**Substitution energy and change in volume per atom for a set of gallium-doped crystals: calculated values**

This section reports calculated substitution energy and change in volume per atom for 12 gallium-doped crystals. All values were obtained with PET-MAD-S 1.6+D3(BJ) as implemented in UPET 0.3.1.

| crystal | crystal structure | defect | substitution energy (eV) | change in volume (%) |
|---|---|---|---|---|
| Al2PN | P3m1 | Ga-doped, cell of 36 atoms | 1.211 | 0.36 |
| InP | zinc blende | Ga-doped, cell of 32 atoms | −0.179 | −1.46 |
| Zn3Cd3TeS5 | P3m1 | Ga-doped, cell of 36 atoms | 1.129 | 0.94 |
| Ba2TiSnO6 | Fm-3m | Ga-doped, cell of 40 atoms | 1.056 | −1.06 |
| Si5GeN8 | I-4 | Ga-doped, cell of 28 atoms | 2.852 | 1.95 |
| CdHg3Te4 | Pmm2 | Ga-doped, cell of 32 atoms | −0.488 | −0.70 |
| HfTiSi2C4 | P3m1 | Ga-doped, cell of 32 atoms | 1.555 | 0.99 |
| MgGeAs2 | I-42d | Ga-doped, cell of 32 atoms | −0.420 | −0.25 |
| MgCd4Te2Se3 | Cm | Ga-doped, cell of 30 atoms | 0.664 | −1.06 |
| Cd2SeS | P3m1 | Ga-doped, cell of 32 atoms | 0.217 | −1.19 |
| Al2CdSe4 | I-4 | Ga-doped, cell of 35 atoms | 0.775 | 0.08 |
| MgZnO2 | Amm2 | Ga-doped, cell of 24 atoms | 0.965 | 0.75 |

Of the crystals in the table, Ga-doped Si5GeN8 has the highest substitution energy at 2.852 eV, and Ga-doped CdHg3Te4 the lowest at −0.488 eV. A higher substitution energy mostly goes together with a larger change in volume per atom in this table.

The tendency does not hold for Ga-doped Cd2SeS and Ga-doped CdHg3Te4: with 0.217 eV the substitution energy of Ga-doped Cd2SeS is higher than the −0.488 eV of Ga-doped CdHg3Te4, while the change in volume per atom of Ga-doped Cd2SeS, −1.19 %, is smaller than that of Ga-doped CdHg3Te4, −0.70 %. The comparison of Ga-doped Ba2TiSnO6 with Ga-doped MgGeAs2 gives a further counterexample. Here Ga-doped Ba2TiSnO6 has the higher substitution energy (1.056 eV versus −0.420 eV), and its change in volume per atom, at −1.06 %, is nevertheless smaller than the value of −0.25 % for Ga-doped MgGeAs2. The defects are neutral, and each energy is referenced to the pure elements as the source or sink of the exchanged atoms.